The following table summarizes the band gap and energy above the bulk calculated for 8 sheets that contain tungsten, where every calculation used PBE+D3(BJ) in VASP 6.6.1.

```json
[
  {"crystal": "WAsBr", "form": "single layer", "band gap (eV)": 0.000, "energy above the bulk (J/m²)": 0.82},
  {"crystal": "WSe2", "form": "3 layers", "band gap (eV)": 1.096, "energy above the bulk (J/m²)": 0.60},
  {"crystal": "WMoSe3S", "form": "4 layers", "band gap (eV)": 0.535, "energy above the bulk (J/m²)": 0.60},
  {"crystal": "WMo2SnTe8", "form": "single layer", "band gap (eV)": 0.000, "energy above the bulk (J/m²)": 0.58},
  {"crystal": "Ta2WS6", "form": "single layer", "band gap (eV)": 0.000, "energy above the bulk (J/m²)": 0.57},
  {"crystal": "W2Mo2Se3S5", "form": "single layer", "band gap (eV)": 1.709, "energy above the bulk (J/m²)": 0.55},
  {"crystal": "W2Mo2SeS7", "form": "single layer", "band gap (eV)": 1.726, "energy above the bulk (J/m²)": 0.54},
  {"crystal": "W2Mo2Te3S5", "form": "single layer", "band gap (eV)": 1.486, "energy above the bulk (J/m²)": 0.48}
]
```

Averaged over the 4 crystals that contain selenium, the band gap is 1.266 eV, compared with 0.371 eV for the others. In general, a higher energy above the bulk goes along with a smaller band gap in this set. This trend does not hold for every pair, however. Of WSe2 and Ta2WS6, WSe2 has the higher energy above the bulk (0.60 J/m² against 0.57 J/m²), yet its band gap (1.096 eV) is larger than that of Ta2WS6 (0.000 eV).